The table below lists the elastic constant C33, elastic constant C44, Debye temperature and shear modulus of 11 crystals that contain nitrogen, all calculated with MACE-MPA-0 in MACE 0.3.16.

| crystal | structure | C33 (GPa) | C44 (GPa) | elastic Debye temperature (K) | shear modulus (GPa) |
|---|---|---|---|---|---|
| Ta2WN3 | P-62m | 498.3 | 90 | 344.23 | 76 |
| NbVCN | P3m1 | 516.5 | 80 | 619.08 | 112 |
| Nb2VCN2 | I4mm | 366.7 | 81 | 590.01 | 109 |
| TiVMo2N4 | P3m1 | 749.9 | 156 | 756.96 | 175 |
| TiNbCN | P4mm | 483.3 | 122 | 729.16 | 153 |
| HfTiCN | P4mm | 509.8 | 155 | 636.48 | 175 |
| WN | WC type | 980.0 | 190 | 557.32 | 215 |
| ZrHfCrN3 | P3m1 | 354.4 | 113 | 520.38 | 112 |
| ZrHf3N4 | P4/mmm | 505.8 | 103 | 474.35 | 127 |
| Y2AlInN4 | P-4m2 | 146.9 | 41 | 432.21 | 53 |
| AlIn3As3N | P3m1 | 119.2 | 22 | 257.09 | 26 |

The shear modulus ranges from 26 GPa for AlIn3As3N up to 215 GPa for WN. Shear modulus and elastic constant C44 broadly move in the same direction in this set: a higher shear modulus tends to come with a higher elastic constant C44. NbVCN and Ta2WN3 go against the trend. The shear modulus is higher for NbVCN (112 GPa versus 76 GPa), but the elastic constant C44 of NbVCN (80 GPa) is lower than that of Ta2WN3 (90 GPa). Among the 3 crystals that contain titanium, the mean shear modulus is 168 GPa. The remaining crystals give 104 GPa.